Band gaps of crystals that contain tellurium

The table lists the band gaps of 8 crystals that contain tellurium, calculated with MS2 in VASP. The geometries used here come from a relaxation with PBEsol. The mean atomic mass is not a calculated result. It follows from the formula.

| crystal | structure | mean atomic mass (u) | band gap (eV) |
|---|---|---|---|
| CaTe | NiAs type | 84 | 1.9 |
| Mg6TeSeS4 | P3m1 | 40 | 1.8 |
| MgZnTe2 | P3m1 | 86 | 1.7 |
| MgZn2CdTe4 | P3m1 | 97 | 1.2 |
| ZnCdTe2 | P3m1 | 108 | 1.1 |
| CdHgTeS | P3m1 | 118 | 0.0 |
| Zn3HgTe3S | P3m1 | 101 | 0.0 |
| Hg2TeS | R-3m | 140 | 0.0 |

For the 3 crystals that contain mercury, the band gap averages 0.0 eV. For the remaining crystals it averages 1.5 eV. Crystals with a higher mean atomic mass mostly have a smaller band gap. An exception: the mean atomic mass of CaTe is higher than that of Mg6TeSeS4 (84 u against 40 u), but its band gap is larger (1.9 eV against 1.8 eV).